**A look at the electron affinity, ionisation energy and mean nearest-neighbour distance of films with (100) faces that contain nitrogen**

The table below lists the electron affinity, ionisation energy and mean nearest-neighbour distance of 14 films with (100) faces that contain nitrogen. I calculated all values with PBEsol in Quantum ESPRESSO.

| crystal | crystal structure | film | electron affinity (eV) | ionisation energy (eV) | mean nearest-neighbour distance (Å) |
|---|---|---|---|---|---|
| MgSiN2(100) | Pna2_1 | 5.3 Å | 2.5 | 4.883 | 1.74 |
| Ga2PN(100) | Pmn2_1 | 3.5 Å | 3.1 | 5.667 | 1.95 |
| Y2Sc3N5(100) | C2/m | 9.5 Å | 2.8 | 3.098 | 2.13 |
| Sc3InN4(100) | I4/mmm | 11.3 Å | 2.8 | 4.050 | 2.20 |
| YSc2InN4(100) | I-4m2 | 9.2 Å | 2.8 | 3.768 | 2.21 |
| AlBN2(100) | Pmn2_1 | 7.1 Å | 2.4 | 5.321 | 1.60 |
| La2BiN(100) | P4/nmm | 9.5 Å | 2.5 | 2.960 | 2.51 |
| Sr2CN2Cl2(100) | C2/m | 14.3 Å | 1.2 | 4.663 | 2.06 |
| LiSiNO(100) | Pca2_1 | 7.8 Å | 2.5 | 6.056 | 1.69 |
| Sc2InN3(100) | C2/m | 13.6 Å | 3.4 | 4.126 | 2.22 |
| Sc2AlN3(100) | Cmc2_1 | 10.6 Å | 1.8 | 2.774 | 1.97 |
| SiGeN2O(100) | P2_1 | 9.6 Å | 3.9 | 6.795 | 1.68 |
| Al4N3F3(100) | C2 | 16.2 Å | 3.2 | 4.832 | 1.86 |
| NaN3(100) | C2/m | 17.7 Å | 1.5 | 5.550 | 1.50 |

As a rule of thumb, the ionisation energy and the mean nearest-neighbour distance pull in opposite directions here: where the ionisation energy is higher, the mean nearest-neighbour distance tends to be smaller. The tendency does not hold for Sc2InN3(100) compared with Sc2AlN3(100). Although the ionisation energy of Sc2InN3(100) is higher (4.126 eV against 2.774 eV), its mean nearest-neighbour distance, 2.22 Å, is larger than the 1.97 Å of Sc2AlN3(100). If I sort the table by mean nearest-neighbour distance, La2BiN(100) comes out on top at 2.51 Å and NaN3(100) at the bottom at 1.50 Å.